# Calculated lattice parameter c, band gap and volume per atom for crystals of space group I4/mcm that contain selenium

This table holds lattice parameter c, band gap and volume per atom for 11 crystals of space group I4/mcm that contain selenium. The values come from r2SCAN calculations in GPAW.

```
crystal	c (Å)	band gap (eV)	volume per atom (Å³)
AlGaSe2	6.194	0.32	23.648
GaSe	6.262	0.26	23.579
NaGaSe2	6.387	2.08	23.116
InAuSe2	6.625	0.00	23.487
InAgSe2	6.699	0.22	23.778
LiInSe2	6.751	1.79	23.927
InSe	6.806	0.18	28.062
InTlSe2	6.890	0.97	28.640
ScTlSe2	6.969	1.59	28.780
CdPbSe2	7.084	0.27	25.311
YTlSe2	7.457	1.61	29.935
```

NaGaSe2 has the largest band gap in the table (2.08 eV), and InAuSe2 has the smallest (0.00 eV). There is no evident relation between lattice parameter c and band gap in these data.